Net spin moment per atom and mean nearest-neighbour distance of crystals of space group Cmmm: calculated values

The following table presents the net spin moment per atom and mean nearest-neighbour distance of 14 crystals of space group Cmmm, as calculated with PBEsol using VASP. The mean atomic mass requires no calculation of the crystal, since it is fixed by the chemical formula.

| crystal | mean atomic mass (u) | net moment per atom (μB) | mean nearest-neighbour distance (Å) |
|---|---|---|---|
| InFe2 | 76 | 0.00 | 2.5211 |
| GdCo2Ni3 | 75 | 1.78 | 2.4468 |
| RuPbO4 | 62 | 0.00 | 2.0022 |
| VSbSe2O2 | 60 | 0.00 | 2.1260 |
| Ta2CuO6 | 58 | 0.11 | 1.9527 |
| FeCo | 57 | 2.14 | 2.4096 |
| Fe4Co3Ni | 57 | 2.09 | 2.4191 |
| TaCrO4 | 49 | 0.50 | 1.9748 |
| Al5CoNi4 | 43 | 0.03 | 2.4655 |
| HfTi2MoO8 | 42 | 0.17 | 1.9792 |
| CrSnO4 | 39 | 0.33 | 1.9341 |
| V2AlB2 | 30 | 0.15 | 2.0511 |
| Sc3AlFe2O9 | 28 | 0.16 | 1.9025 |
| LiCoO4 | 22 | 0.03 | 1.8021 |

Within this table, the net spin moment per atom and the mean atomic mass show no clear relation to each other. Taken as a group, the 5 crystals that contain cobalt reach a mean net spin moment per atom of 1.21 μB. The mean for the rest of the table is 0.16 μB.